I computed change in volume per atom and distance to the site's neighbours for 16 silver-doped crystals with PBEsol, using VASP. The results are in the table.

```
crystal,crystal structure,defect,change in volume (%),mean distance to neighbours (Å)
CdHg2S3,P3m1,"Ag-doped, cell of 24 atoms",-1.5,2.4649
Ir,fcc,"Ag-doped, cell of 27 atoms",0.5,2.7473
MgZnO2,P3m1,"Ag-doped, +3% biaxial strain in the (0001) plane, cell of 36 atoms",-0.2,2.1981
PdIr2W,P-6m2,"Ag-doped, +0.75% biaxial strain in the (0001) plane, cell of 36 atoms",0.2,2.8030
LiBi,P4/mmm,"Ag-doped, cell of 32 atoms",-1.6,3.1077
MgTe,I4/mmm,"Ag-doped, +1.5% biaxial strain in the (001) plane, cell of 32 atoms",-0.2,2.9803
MgNi4O8,R-3m,"Ag-doped, cell of 26 atoms",4.5,2.1326
NiPd2PtSi2,P-4m2,"Ag-doped, cell of 24 atoms",0.9,2.6725
Si3GeO8,Immm,"Ag-doped, cell of 36 atoms",3.7,1.9941
SrH2,fluorite,"Ag-doped, cell of 48 atoms",-0.7,2.6735
Mg,hcp,"Ag-doped, cell of 36 atoms",-1.6,3.0917
MgF2,P4_2/mnm,"Ag-doped, −2.4% biaxial strain in the (001) plane, cell of 24 atoms",3.4,2.1656
CuP2,P2_1/c,"Ag-doped, cell of 24 atoms",2.1,2.4928
Al2Pt,antifluorite,"Ag-doped, cell of 24 atoms",0.9,2.6257
In2CdSe4,P-42m,"Ag-doped, cell of 28 atoms",-0.8,2.5836
MgO,rock salt,"Ag-doped, cell of 32 atoms",2.5,2.2341
```

Averaged over the 4 crystals that contain oxygen, the change in volume per atom is 2.6 %. For the others it is 0.1 %. The change in volume per atom and the distance to the site's neighbours tend to move in opposite directions here.

Compare Ag-doped Ir and Ag-doped CdHg2S3. The change in volume per atom of Ag-doped Ir is larger (0.5 % against -1.5 %), but its distance to the site's neighbours, 2.7473 Å, is larger than that of Ag-doped CdHg2S3, 2.4649 Å. The tendency fails likewise for Ag-doped PdIr2W and Ag-doped In2CdSe4. Of the two, Ag-doped PdIr2W has the larger change in volume per atom (0.2 % versus -0.8 %), but its distance to the site's neighbours is larger, at 2.8030 Å versus 2.5836 Å.